Below are 11 crystals of three elements. Their density, formation energy and volume per atom come from MACE-MPA-0 calculations run in MACE. Mean atomic masses are given for comparison. They follow from the formula and are not an output of the calculations.

```
crystal   structure  mean atomic mass (u)  density (g/cm³)  formation energy (eV/atom)  volume per atom (Å³)
Nb2RuN3       P-3m1                  54.8            8.609                      -0.428                 10.57
TiIrO4       P2_1/c                  50.7            8.337                      -1.865                 10.09
TiNi2Sn     Heusler                  71.0            8.261                      -0.429                 14.27
LuNbO4        P-4m2                  55.3            8.139                      -3.119                 11.28
Ti2RuMo      P4/mmm                  73.2            7.977                      -0.428                 15.23
HfSnO4       P2_1/c                  60.2            7.896                      -2.734                 12.66
SnPb2Se3     I4/mmm                 128.3            7.255                      -0.526                 29.37
GeSnSe2      P4/mmm                  87.3            5.763                      -0.296                 25.16
Ba4BiP         Cmcm                 131.5            5.351                      -0.724                 40.82
ZnCdSe2         R3m                  83.9            5.191                      -0.657                 26.85
GaAlP2         Ima2                  39.7            3.163                      -0.529                 20.83
```

On the whole, the volume per atom falls as the density rises: where the density is higher, the volume per atom tends to be smaller. One case against the tendency: SnPb2Se3 has a density of 7.255 g/cm³ and GaAlP2 one of 3.163 g/cm³, but the volume per atom of SnPb2Se3 (29.37 Å³) is larger than that of GaAlP2 (20.83 Å³). Compared with GaAlP2, the crystal SnPb2Se3 is denser despite its larger volume per atom. The explanation lies in the mean atomic mass, 128.3 u for SnPb2Se3 and 39.7 u for GaAlP2. Density divides this mass by the volume per atom, so the heavier atoms give the higher value.